For this exercise, 8 crystals of space group I-4 were calculated with PBEsol in Quantum ESPRESSO, and the table gives their band gap and mean nearest-neighbour distance.

| crystal | band gap (eV) | mean nearest-neighbour distance (Å) |
|---|---|---|
| Zr2SiGeO8 | 4.09 | 1.79 |
| BPS4 | 2.19 | 1.95 |
| MgAg2SiS4 | 1.70 | 2.27 |
| Cd2SiSnP4 | 1.15 | 2.36 |
| LiGa2AgTe4 | 1.05 | 2.65 |
| Al2CuAuSe4 | 0.52 | 2.42 |
| LiIn2CuSe4 | 0.43 | 2.46 |
| AlGaIn2Sb4 | 0.17 | 2.69 |

Here the mean nearest-neighbour distance and the band gap tend to move in opposite directions. Check LiGa2AgTe4 and Al2CuAuSe4 for yourself. LiGa2AgTe4 has the larger mean nearest-neighbour distance (2.65 Å, against 2.42 Å for Al2CuAuSe4), yet its band gap (1.05 eV) is larger than that of Al2CuAuSe4 (0.52 eV). In this set, no crystal has a mean nearest-neighbour distance above that of AlGaIn2Sb4 (2.69 Å), and none has one below that of Zr2SiGeO8 (1.79 Å). With PBEsol, calculated band gaps usually fall below the measured values.